**Overview of the gap between filled and empty levels and defect formation energy of point defects in crystals that contain selenium**

Using GPAW with PBEsol, I obtained the gap between filled and empty levels and defect formation energy of 9 point defects in crystals that contain selenium, listed in the table below.

| crystal | crystal structure | defect | gap between filled and empty levels (eV) | defect formation energy (eV) |
|---|---|---|---|---|
| Mg2TeSe | Pmn2_1 | Se-on-Te antisite, cell of 32 atoms | 1.9 | −0.80 |
| Zn3SeS2 | R3m | S-on-Se antisite, cell of 24 atoms | 1.6 | −0.37 |
| ZrHfSe4 | – | Hf-on-Zr antisite, sheet, cell of 36 atoms | 0.3 | 0.06 |
| ZrSeF2 | P4/mmm | Se interstitial, cell of 33 atoms | 0.6 | 0.08 |
| Pt2TeSe3 | – | Pt-on-Te antisite, sheet, cell of 24 atoms | 0.2 | 1.22 |
| Sb4Se5S | – | Se vacancy (site 1 of 3), sheet, cell of 19 atoms | 0.0 | 1.72 |
| Cd5HgTeSe5 | P3m1 | Cd vacancy (site 1 of 5), cell of 35 atoms | 0.0 | 2.18 |
| Sn3Te2Se | P-3m1 | Te interstitial, cell of 25 atoms | 0.0 | 2.65 |
| GaInAg2Se4 | C2 | Ga vacancy, +2.4% biaxial strain in the (110) plane, cell of 31 atoms | 0.0 | 3.43 |

As a rule, though with some exceptions, I find a lower defect formation energy for crystals whose gap between filled and empty levels is larger. The tendency does not hold for the Se interstitial in ZrSeF2 and the Hf-on-Zr antisite in ZrHfSe4. The gap between filled and empty levels of the Se interstitial in ZrSeF2 is larger (0.6 eV, against 0.3 eV for the Hf-on-Zr antisite in ZrHfSe4). Its defect formation energy is higher (0.08 eV, against 0.06 eV). The Ga vacancy in GaInAg2Se4 has the highest defect formation energy in the table, at 3.43 eV, while the lowest defect formation energy, −0.80 eV, belongs to the Se-on-Te antisite in Mg2TeSe.

All defects considered here are neutral. I give their energies for atoms exchanged with the pure elements.